Crystals that contain tin, calculated minimum direct gaps

We calculated the minimum direct gaps of 11 crystals that contain tin with PBE+D3, using CP2K 2026.2. The results are collected in the table. All calculations started from structures that had been relaxed with PBE. The mean atomic mass was not a result of the calculations. It follows from the formula.

| crystal | minimum direct gap (eV) | mean atomic mass (u) |
|---|---|---|
| CdSnO3 (Pnma) | 0.6 | 56 |
| SnPbO3 (R32) | 1.4 | 75 |
| SnSiO4 (Pmn2_1) | 1.6 | 35 |
| GeSnN2 (Ima2) | 1.6 | 55 |
| SrSn2PbO6 (I-42m) | 1.7 | 63 |
| SnO2 (I4/m) | 1.7 | 50 |
| SnO2 (P6_222) | 1.9 | 50 |
| Ca2SnTeO6 (C2/m) | 1.9 | 42 |
| Si3GeSn2N8 (Pm) | 2.0 | 36 |
| MgSnO2 (P4/nmm) | 2.1 | 44 |
| Si3SnO8 (C2) | 3.5 | 28 |

At the top of the range for minimum direct gap was Si3SnO8 with 3.5 eV. At the bottom was CdSnO3 with 0.6 eV. In most cases, the crystals with the higher mean atomic mass showed the smaller minimum direct gap. SnO2 (P6_222) and SnSiO4 went against the tendency. The mean atomic mass was higher for SnO2 (P6_222) (50 u) than for SnSiO4 (35 u), while the minimum direct gap of SnO2 (P6_222) (1.9 eV) was larger than that of SnSiO4 (1.6 eV). The trend also failed for SrSn2PbO6 and GeSnN2. Although SrSn2PbO6 had a higher mean atomic mass than GeSnN2 (63 u vs. 55 u), the minimum direct gap of SrSn2PbO6 (1.7 eV) was larger than that of GeSnN2 (1.6 eV). The calculations did not establish that every crystal here can be made. Several are so far only on paper.